This entry collects density of states near the Fermi level and Fermi velocity of 17 crystals of three elements. We calculated everything with optB88-vdW, using SIESTA 5.4.2. The crystal structures were relaxed beforehand with PBE. The mean atomic mass doesn't depend on the calculations at all. It follows from the formula.

\begin{tabular}{lrrr}
\hline
crystal & DOS within 0.2 eV of the Fermi level (states/eV per atom) & mean atomic mass (u) & mean Fermi velocity (×10⁵ m/s) \\
\hline
BeFeNi2 (P4/mmm) & 0.525 & 45.6 & 4.201 \\
CrMoC2 (P4/mmm) & 0.507 & 43.0 & 3.756 \\
Cr2GaCo (Heusler) & 1.145 & 58.2 & 1.803 \\
Ca2GeSn (Amm2) & 0.430 & 67.9 & 4.407 \\
MnFeNi2 (Pmmm) & 0.893 & 57.0 & 3.017 \\
Ti2PN (P4/mmm) & 0.581 & 35.2 & 5.169 \\
Cr2AsP (P-6m2) & 0.626 & 52.5 & 3.519 \\
ZrMoN2 (R-3m) & 0.564 & 53.8 & 4.539 \\
Co2RhRu (P4/mmm) & 1.353 & 80.5 & 3.273 \\
TaMoC2 (P4/mmm) & 0.477 & 75.2 & 6.603 \\
Co2CuAg (P-6m2) & 1.063 & 72.3 & 3.028 \\
AlNiAg (I4mm) & 0.393 & 64.5 & 7.268 \\
AlCo2Ag (P-6m2) & 1.238 & 63.2 & 2.163 \\
YHf2V (Pmm2) & 1.115 & 124.2 & 2.240 \\
NiAuSb2 (P-3m1) & 0.441 & 124.8 & 6.534 \\
MnAl2Cu (P4/mmm) & 0.403 & 43.1 & 4.531 \\
MnNiAs2 (P-3m1) & 0.601 & 65.9 & 4.649 \\
\hline
\end{tabular}

The density of states near the Fermi level runs from 0.393 states/eV per atom for AlNiAg up to 1.353 states/eV per atom for Co2RhRu. Roughly speaking, Fermi velocity runs against density of states near the Fermi level: a higher density of states near the Fermi level mostly goes with a lower Fermi velocity. Not every pair follows it. For Ti2PN the density of states near the Fermi level is 0.581 states/eV per atom and for Ca2GeSn it is 0.430 states/eV per atom, but the Fermi velocity of Ti2PN (5.169 ×10⁵ m/s) is higher than that of Ca2GeSn (4.407 ×10⁵ m/s).